Values of density and volume per atom for crystals of space group I4/mmm that contain fluorine

Calculations with PET-OMat-S in UPET gave density and volume per atom for 13 crystals of space group I4/mmm that contain fluorine. The table collects the results. The mean atomic mass is taken from the formula, not from the calculations.

```
crystal       density (g/cm³)  mean atomic mass (u)  volume per atom (Å³)
Rb3TiF6                  3.28                 41.83                 21.18
Sr2Ti2Sb2OF2             5.18                 63.17                 20.24
Rb3CoF6                  3.67                 42.93                 19.40
Cu5Br4F                  5.67                 65.63                 19.21
K2PdF4                   3.48                 37.23                 17.77
ZnIn2F4                  5.02                 53.00                 17.53
In2CoF4                  4.96                 52.08                 17.44
K2MnF4                   2.87                 29.88                 17.30
In2NiF4                  5.05                 52.05                 17.13
K2NiF4                   3.23                 30.41                 15.65
Na2MnF4                  2.78                 25.27                 15.08
SrCaGa2H2F8              3.60                 30.08                 13.87
Li3Co4O4F3               4.76                 26.97                  9.41
```

At 5.67 g/cm³, Cu5Br4F has the highest density in the table. At the other end stands Na2MnF4, with 2.78 g/cm³. The table shows a tendency. As the mean atomic mass grows, the density mostly grows as well.

One exception is Rb3TiF6. Its mean atomic mass of 41.83 u exceeds the 26.97 u of Li3Co4O4F3. Its density, 3.28 g/cm³, is nevertheless lower than the 4.76 g/cm³ of Li3Co4O4F3. Rb3TiF6 is less dense than Li3Co4O4F3 despite its heavier atoms. The reason is the volume per atom. It is 21.18 Å³ for Rb3TiF6 and 9.41 Å³ for Li3Co4O4F3. Density equals the mean atomic mass divided by this volume.